Comparing mean nearest-neighbour distance, electronic permittivity and static permittivity across crystals of three elements

The following table covers 6 crystals of three elements. It shows their calculated mean nearest-neighbour distance, electronic permittivity and static permittivity, obtained with PBE in Quantum ESPRESSO. The mean atomic mass follows from the formula alone. No calculation of the crystal is needed for it.

| crystal | mean nearest-neighbour distance (Å) | mean atomic mass (u) | electronic relative permittivity | static relative permittivity |
|---|---|---|---|---|
| AlGa2P3 (P3m1) | 2.383 | 43 | 9.8 | 12 |
| Na4H3Cl (Pm-3m) | 2.612 | 16 | 2.9 | 48 |
| Na3ICl2 (P-3m1) | 2.959 | 44 | 2.8 | 8 |
| SrTiO3 (R3m) | 2.052 | 37 | 5.8 | 109 |
| Al2AsP (Pmc2_1) | 2.408 | 40 | 8.9 | 11 |
| ZnSiP2 (I-42d) | 2.298 | 39 | 10.6 | 12 |

For the mean nearest-neighbour distance, the two ends of the range are Na3ICl2 and SrTiO3. Na3ICl2 sits at the top with 2.959 Å, and SrTiO3 sits at the bottom with 2.052 Å. On the whole, a higher electronic permittivity goes with a smaller mean nearest-neighbour distance in this table. A few crystals may not follow this. AlGa2P3 and SrTiO3 go against this tendency. AlGa2P3 has the higher electronic permittivity of the two (9.8 and 5.8), but its mean nearest-neighbour distance of 2.383 Å is larger than that of SrTiO3, which is 2.052 Å.